# Point defects in crystals that contain phosphorus: change in volume per atom and distance to the site's neighbours

This table holds change in volume per atom and distance to the site's neighbours for 21 point defects in crystals that contain phosphorus. The values come from PET-OMat-S calculations in UPET 0.3.1.

| crystal | crystal structure | defect | change in volume (%) | mean distance to neighbours (Å) |
|---|---|---|---|---|
| GaInP2 | R3m | Hg-doped, cell of 28 atoms | -0.10 | 2.54 |
| Al2InAsP2 | P3m1 | Mg-doped, cell of 24 atoms | -0.23 | 2.50 |
| Ga3AsPN | Cm | 25% S | -0.54 | 2.46 |
| AlGa5Sb3P3 | P3m1 | 5% Ge | 0.42 | 2.59 |
| SiP2 | Pa-3 | B-doped, cell of 24 atoms | -1.91 | 2.10 |
| Al2Ga5As6P | R3m | Zn-doped, cell of 42 atoms | -0.13 | 2.46 |
| Al2Ga3InP6 | Pmm2 | Cd-doped, cell of 24 atoms | 1.89 | 2.55 |
| Ga2InSb2P | P3m1 | Te-doped, cell of 24 atoms | 1.35 | 2.84 |
| AlIn2SbP2 | Imm2 | Si-doped, cell of 30 atoms | -1.85 | 2.54 |
| ZrRuP | P-62m | 11.1% As | 0.92 | 2.70 |
| GaIn2P3 | P3m1 | 8.33% Si | 0.61 | 2.49 |
| BPO4 | I-4 | Hg-doped, cell of 48 atoms | 5.59 | 2.16 |
| CdP2 | I4_122 | Si-doped, cell of 24 atoms | 0.54 | 2.28 |
| Ca2PI | R-3m | 25% Se | -4.22 | 3.16 |
| Fe2P | P-62m | Cl-doped, cell of 27 atoms | 0.03 | 2.30 |
| Al5GaAs2P4 | P3m1 | 20% Zn | -0.19 | 2.47 |
| Al4GaP5 | I-4 | Se-doped, cell of 30 atoms | 0.61 | 2.53 |
| TaWMo3P5 | P3m1 | 6.67% Se | 0.89 | 2.57 |
| Nb4As3P | C2 | Se-doped, cell of 32 atoms | -0.08 | 2.62 |
| AlP | zinc blende | 3.7% Br | 0.64 | 2.73 |
| CaCd2P2 | P-3m1 | Sb-doped, cell of 30 atoms | 0.13 | 2.94 |

The distance to the site's neighbours ranges from 2.10 Å for B-doped SiP2 to 3.16 Å for Ca2PI with 25% Se. The change in volume per atom does not follow the distance to the site's neighbours in any clear way here.